**The volume per atom, minimum optical phonon frequency, bulk modulus and refractive index of crystals that contain sodium**

Here we compare 11 crystals that contain sodium. For each, the table gives the volume per atom, minimum optical phonon frequency, bulk modulus and refractive index. These were calculated with PBE, using VASP 6.6.1.

```
crystal,structure,volume per atom (Å³),min. optical phonon at Γ (cm⁻¹),bulk modulus (GPa),long-wavelength refractive index
Na3LiBr4,P-43m,33.3,44.38,15.05,1.55
Na6BrCl5,Cmmm,23.7,61.90,23.40,1.59
Cs2NaLaCl6,Fm-3m,34.6,-32.30,16.64,1.63
Na3LiI4,P-43m,42.5,26.08,11.57,1.65
Na2TeO4,Fddd,16.2,47.66,31.73,1.66
Na2S,antifluorite,23.5,181.85,28.15,1.87
NaLiS,half-Heusler,19.9,231.05,32.93,1.90
NaAgCl2,P4/mmm,22.4,49.66,32.80,1.93
NaScPBr,R3m,23.8,68.80,35.39,2.56
NaLiTa2O4,P-3m1,10.5,52.57,158.50,2.75
NaBeAs,half-Heusler,16.7,233.12,56.32,3.15
```

The bulk modulus and the minimum optical phonon frequency tend to go together. A higher bulk modulus mostly comes with a higher minimum optical phonon frequency. NaLiTa2O4 and Na2S do not fit the tendency. NaLiTa2O4 has a higher bulk modulus (158.50 GPa, against 28.15 GPa for Na2S). Its minimum optical phonon frequency is lower all the same (52.57 cm⁻¹, against 181.85 cm⁻¹).

Na2TeO4 and Na6BrCl5 give another counterexample. Here Na2TeO4 has a higher bulk modulus than Na6BrCl5, at 31.73 GPa versus 23.40 GPa. But the minimum optical phonon frequency of Na2TeO4 is lower, at 47.66 cm⁻¹ versus 61.90 cm⁻¹. The highest minimum optical phonon frequency in the table is that of NaBeAs. The lowest is that of Cs2NaLaCl6. Split the table into two groups. The 3 crystals that contain chlorine average 26.42 cm⁻¹ in minimum optical phonon frequency. The rest average 110.69 cm⁻¹. In the phonon table, a negative frequency stands for an imaginary one. An imaginary frequency means that the structure is not stable in this form.